Listed below are 8 crystals of space group Cm with their volume per atom and formation energy. All values were computed with LDA using VASP.

```
crystal      volume per atom (Å³)  formation energy (eV/atom)
MgVPO6                     11.192                     −2.6779
In2Cd3SnO8                 13.844                     −1.6105
Mg2ZnSeS2                  21.852                     −1.2014
Al4Cd2Se3S5                19.988                     −0.9741
ZnSn2SeS2                  22.639                     −0.5425
TiW3Si5                    13.882                     −0.3604
AlGa3Sb4                   28.037                     −0.1130
TaNb5Bi6                   21.991                      0.2584
```

Of all entries, TaNb5Bi6 has the highest formation energy, at 0.2584 eV/atom. MgVPO6 has the lowest, at −2.6779 eV/atom. A larger volume per atom generally goes with a higher formation energy. Mg2ZnSeS2 and TiW3Si5 depart from this. Mg2ZnSeS2 has the larger volume per atom (21.852 Å³ against 13.882 Å³), yet its formation energy is lower (−1.2014 eV/atom against −0.3604 eV/atom). With almost equal volumes per atom, 21.852 Å³ for Mg2ZnSeS2 and 21.991 Å³ for TaNb5Bi6, the two crystals still differ markedly in formation energy: −1.2014 eV/atom against 0.2584 eV/atom.